For 18 crystals that contain strontium, the table gives the volume per atom and band gap calculated with PBEsol in VASP 6.6.1. Band gaps calculated with PBEsol are usually smaller than measured ones. Some of these crystals exist only on paper, and calculations like these cannot show whether all of them can be made.

| crystal | structure | volume per atom (Å³) | band gap (eV) |
|---|---|---|---|
| Sr3SiS | Imma | 33.07 | 0.5 |
| SrTa2Ag2Te7 | I4/mmm | 29.33 | 0.0 |
| Sr2InTlCd4 | R-3m | 25.76 | 0.0 |
| Sr2AsF | P4/mmm | 25.47 | 0.0 |
| SrZrPt2Bi2 | R3m | 25.21 | 0.0 |
| Sr2PdS3 | Immm | 23.16 | 0.0 |
| SrVSi2Sn2 | Amm2 | 22.27 | 0.0 |
| SrTiNi2Sb2 | R3m | 20.71 | 0.0 |
| BaSrO2 | P4/mmm | 19.23 | 2.0 |
| BaSrO4 | Pmn2_1 | 18.97 | 2.5 |
| Ba3Sr2CaO6 | P-62m | 17.67 | 2.7 |
| Sr2RhS2O2 | I4/mmm | 17.10 | 0.0 |
| SrZr2SnO6 | P4/mmm | 14.11 | 2.9 |
| Ba2SrSO6 | Fm-3m | 13.46 | 3.6 |
| SrVInO4 | I4mm | 12.91 | 0.0 |
| SrEu2P2O8 | R-3m | 12.48 | 0.8 |
| SrRuO3 | Imma | 11.94 | 0.0 |
| SrCaRu2O6 | P4/mmm | 11.79 | 0.0 |

Of all entries, Sr3SiS has the largest volume per atom, at 33.07 Å³, and SrCaRu2O6 the smallest, at 11.79 Å³. No clear relation between volume per atom and band gap can be seen in this table. Of the crystals in the table, 10 contain oxygen. Their mean volume per atom is 14.97 Å³, while the remaining ones average 25.62 Å³.